## Substitution energy, change in volume per atom and distance to the site's neighbours for a set of point defects in crystals that contain germanium

The substitution energy, change in volume per atom and distance to the site's neighbours listed here for 10 point defects in crystals that contain germanium are calculated values. We obtained them with SevenNet-l3i5+D3(BJ) in SevenNet.

| crystal | crystal structure | defect | substitution energy (eV) | change in volume (%) | mean distance to neighbours (Å) |
|---|---|---|---|---|---|
| Si3Ge2SnN8 | C2 | In-doped, cell of 28 atoms | 4.489 | 4.9 | 2.1025 |
| Ca3GeO | Pm-3m | P-doped, cell of 40 atoms | 6.163 | 4.9 | 2.5646 |
| Ge2SiN4 | I-42d | Sb-doped, cell of 28 atoms | 2.522 | 3.1 | 2.0550 |
| Si3Ge3N8 | P-6 | Al-doped, cell of 28 atoms | 1.276 | 2.1 | 1.8479 |
| ScTaSiGeO8 | I-4m2 | Zr-doped, cell of 48 atoms | −0.209 | 1.6 | 2.2239 |
| MgZnGe2O6 | R3 | F-doped, cell of 40 atoms | 0.265 | 1.6 | 2.1199 |
| GeSnO4 | P-42_1m | In-doped, cell of 24 atoms | 2.017 | 1.0 | 2.1309 |
| ZnGeN2 | P3m1 | O-doped, cell of 36 atoms | −2.950 | 0.7 | 2.0253 |
| Ge3N4 | P31c | C-doped, cell of 28 atoms | 2.596 | 0.5 | 1.8659 |
| GeSnSe3S | P3m1 | Ta-doped, −1.6% biaxial strain in the (0001) plane, cell of 24 atoms | −1.817 | −1.1 | 2.5362 |

The largest distance to the site's neighbours here is that of P-doped Ca3GeO, 2.5646 Å, and the smallest is that of Al-doped Si3Ge3N8, 1.8479 Å. Sorting by change in volume per atom does not put the crystals in any recognisable order of distance to the site's neighbours. If you separate the 5 crystals that contain nitrogen from the others, their mean distance to the site's neighbours is 1.9793 Å, against 2.3151 Å for the remainder. Defect energies in this set are for neutral defects, with atoms exchanged with the pure elements.